### Table of Young's modulus, bulk modulus and birefringence for crystals that contain potassium

For 10 crystals that contain potassium, the Young's modulus, bulk modulus and birefringence given here were calculated with r2SCAN, using the unnamed code.

```
crystal	Young's modulus (GPa)	bulk modulus (GPa)	birefringence, extraordinary less ordinary index
ThK2F6 (P-62m)	57.44	49.8	0.04
K2NaSbS4 (I-42m)	19.73	20.0	0.02
K3NaSe2O8 (P-3m1)	51.86	34.3	0.02
KCl (rock salt)	26.42	19.2	0.00
K2TaSbO6 (Fm-3m)	322.16	192.4	0.00
K2TaBiO6 (Fm-3m)	265.74	160.7	0.00
K2Na3Cl5 (I4/mmm)	32.15	22.2	-0.01
Rb2KTa3O9 (P3m1)	118.92	144.0	-0.03
Rb2KTa2NbO9 (P3m1)	90.11	128.8	-0.06
KClO3 (R3m)	29.35	19.2	-0.12
```

In this table, the birefringence and the Young's modulus show no clear relation to each other. The birefringence is highest for ThK2F6 and lowest for KClO3, with values of 0.04 and -0.12.